The layer spacing, interlayer binding energy and band gap of sheets that contain sulfur from calculations

This table gives calculated layer spacing, interlayer binding energy and band gap for 9 sheets that contain sulfur. All values come from PBE+D3(BJ) calculations that we run in GPAW 26.7.0.

| crystal | form | layer spacing (Å) | binding energy of the two layers (J/m²) | band gap (eV) |
|---|---|---|---|---|
| In2S3 | turned 180°, S over S | 9.640 | 0.204 | 0.96 |
| PtSeS | parallel, Se over S | 6.074 | 0.285 | 0.87 |
| ScInTe2S | parallel, S over Te | 10.199 | 0.245 | 0.00 |
| PtS2 | parallel, S over a deeper S | 4.788 | 0.521 | 0.75 |
| ZrS2 | parallel, S over S | 6.271 | 0.268 | 0.99 |
| HfTeS | turned 180°, S over S | 6.349 | 0.378 | 0.00 |
| SnSeS | turned 180°, Se over Se | 5.902 | 0.331 | 0.82 |
| GaInS2 | turned 180°, S over S | 8.586 | 0.185 | 1.63 |
| WSeS | parallel, S over Se | 6.837 | 0.370 | 1.09 |

The interlayer binding energy and the layer spacing mostly move in opposite directions: a higher interlayer binding energy usually comes with a smaller layer spacing. The trend breaks for ScInTe2S and GaInS2. Although the interlayer binding energy of ScInTe2S is higher (0.245 J/m², compared with 0.185 J/m² for GaInS2), the layer spacing of ScInTe2S is larger (10.199 Å, compared with 8.586 Å). We find a further exception in HfTeS and PtSeS. Although HfTeS has the higher interlayer binding energy (0.378 J/m² for HfTeS, 0.285 J/m² for PtSeS), its layer spacing of 6.349 Å is larger than the 6.074 Å of PtSeS. The layer spacing ranges from 4.788 Å for PtS2 up to 10.199 Å for ScInTe2S. For the layer spacing, we find a mean of 9.475 Å among the 3 crystals that contain indium and a mean of 6.037 Å among the others.